### Formation energy, minimum optical phonon frequency and maximum zone-centre phonon frequency without LO shift of crystals of space group C2/m that contain germanium

The formation energy, minimum optical phonon frequency and maximum zone-centre phonon frequency without LO shift shown here for 6 crystals of space group C2/m that contain germanium were not measured but calculated, with PBE as implemented in GPAW 26.7.0. The column for the mean atomic mass was determined by the formula of each compound, not by the calculations.

| crystal | formation energy (eV/atom) | min. optical phonon at Γ (cm⁻¹) | max. phonon at Γ, no LO shift (cm⁻¹) | mean atomic mass (u) |
|---|---|---|---|---|
| SiGe2 | 0.0180 | 85.13 | 450 | 57.8 |
| Si3Ge2 | 0.0169 | 85.73 | 486 | 45.9 |
| Ge3C | 0.4282 | 87.29 | 885 | 57.5 |
| MgGeO3 | −2.0030 | 115.19 | 787 | 29.0 |
| W3Si4Ge2 | −0.1758 | 143.09 | 400 | 89.9 |
| Na2ZnGeO4 | −1.5984 | 149.27 | 578 | 31.0 |

On the whole, the formation energy decreased as the minimum optical phonon frequency increased, so that crystals with a higher minimum optical phonon frequency mostly had a lower formation energy. An exception to this tendency was Ge3C: its minimum optical phonon frequency was higher than that of SiGe2 (87.29 cm⁻¹ against 85.13 cm⁻¹), yet its formation energy was higher (0.4282 eV/atom against 0.0180 eV/atom).